The table lists the minimum direct gap and formation energy of 14 crystals that contain yttrium, calculated with LDA in CP2K 2026.2. The column for mean atomic mass is derived from the formula alone.

<table>
<tr><th>crystal</th><th>structure</th><th>mean atomic mass (u)</th><th>minimum direct gap (eV)</th><th>formation energy (eV/atom)</th></tr>
<tr><td>Y2ScInN4</td><td>P2/m</td><td>49</td><td>0.6</td><td>-1.65</td></tr>
<tr><td>KYCdN2</td><td>P-4m2</td><td>54</td><td>1.3</td><td>-0.58</td></tr>
<tr><td>Y2ScInN4</td><td>R-3m</td><td>49</td><td>1.4</td><td>-1.66</td></tr>
<tr><td>YSc2InN4</td><td>R-3m</td><td>44</td><td>1.5</td><td>-1.70</td></tr>
<tr><td>YAgSe2</td><td>P3m1</td><td>89</td><td>1.5</td><td>-1.21</td></tr>
<tr><td>Y3InSe3S3</td><td>R3m</td><td>71</td><td>1.7</td><td>-1.67</td></tr>
<tr><td>YAl4BN6</td><td>P3m1</td><td>24</td><td>2.0</td><td>-1.42</td></tr>
<tr><td>YIn3O6</td><td>R3</td><td>53</td><td>2.1</td><td>-2.31</td></tr>
<tr><td>YGa2InO6</td><td>R3</td><td>44</td><td>2.7</td><td>-2.42</td></tr>
<tr><td>YVO4</td><td>I4_1/amd</td><td>34</td><td>2.9</td><td>-3.33</td></tr>
<tr><td>LaYO3</td><td>P3m1</td><td>55</td><td>4.3</td><td>-3.74</td></tr>
<tr><td>YScAl2O6</td><td>P-3m1</td><td>28</td><td>4.4</td><td>-3.60</td></tr>
<tr><td>YAlO3</td><td>R-3c</td><td>33</td><td>5.1</td><td>-3.71</td></tr>
<tr><td>YPO4</td><td>I4_1/amd</td><td>31</td><td>6.2</td><td>-3.36</td></tr>
</table>

A higher formation energy mostly goes with a smaller minimum direct gap. YPO4 has a higher formation energy than LaYO3, -3.36 eV/atom against -3.74 eV/atom, but a larger minimum direct gap, 6.2 eV against 4.3 eV. This runs against the trend. YAl4BN6 versus YSc2InN4 is a further counterexample: the formation energy is higher for YAl4BN6 (-1.42 eV/atom against -1.70 eV/atom), whereas the minimum direct gap is larger for YAl4BN6 (2.0 eV against 1.5 eV). YVO4 and YPO4 are close in formation energy, at -3.33 eV/atom and -3.36 eV/atom, yet their minimum direct gap differs markedly, 2.9 eV for YVO4 and 6.2 eV for YPO4.

These calculations do not show whether all of these crystals can be made. Some exist only on paper.